## Crystals of space group P3m1 that contain oxygen: calculated band gap, volume per atom and density

We calculated band gap, volume per atom and density for 8 crystals of space group P3m1 that contain oxygen. The method was r2SCAN, and the program was the unnamed code. The mean atomic mass column is derived from the formula alone.

```
crystal,band gap (eV),mean atomic mass (u),volume per atom (Å³),density (g/cm³)
Zn2GeO3,0.194,42,13.54,5.140
MgZn5O6,1.495,37,11.81,5.240
MgBe3O4,5.593,14,8.06,2.970
LaLuO3,4.524,72,14.59,8.236
La2LuScO6,3.986,59,14.23,6.926
MgZnSnO3,1.314,43,14.84,4.781
CsScWMoO8,4.324,49,19.95,4.062
Zn3CdO4,0.589,47,12.81,6.036
```

Of all entries, CsScWMoO8 has the largest volume per atom (19.95 Å³). MgBe3O4 has the smallest (8.06 Å³). On the whole, the volume per atom follows the mean atomic mass upward. One exception involves LaLuO3 and CsScWMoO8. Of the two, LaLuO3 has the higher mean atomic mass, 72 u to 49 u. Its volume per atom, at 14.59 Å³, is smaller than the 19.95 Å³ of CsScWMoO8. Averaged over the 3 crystals that contain magnesium, the volume per atom is 11.57 Å³. The remaining crystals give 15.02 Å³.